The table lists the calculated band gap and mean nearest-neighbour distance of 9 crystals that contain cadmium, obtained with PBE in SIESTA 5.4.2. As is usual for PBE, the calculated band gaps are expected to be smaller than measured ones.

\begin{tabular}{lrr}
\hline
crystal & band gap (eV) & mean nearest-neighbour distance (Å) \\
\hline
CdSiO3 (C2/m) & 2.098 & 1.763 \\
CdS (P6\_3mc) & 1.207 & 2.572 \\
CdPbSeS (P6\_3mc) & 1.167 & 2.714 \\
MgCd2Se3 (P3m1) & 1.087 & 2.634 \\
ZnCdSe2 (P3m1) & 0.777 & 2.545 \\
Zn2Cd2Te3Se (R3m) & 0.564 & 2.646 \\
ZnCd5O6 (P2/m) & 0.000 & 2.312 \\
Li2CdPd (Heusler) & 0.000 & 2.702 \\
MgCdCo2O4 (Pm) & 0.000 & 2.005 \\
\hline
\end{tabular}

Nearly equal mean nearest-neighbour distance does not imply similar band gap: CdPbSeS and Li2CdPd have 2.714 Å and 2.702 Å, but 1.167 eV and 0.000 eV. The data show no clear connection between the mean nearest-neighbour distance and the band gap.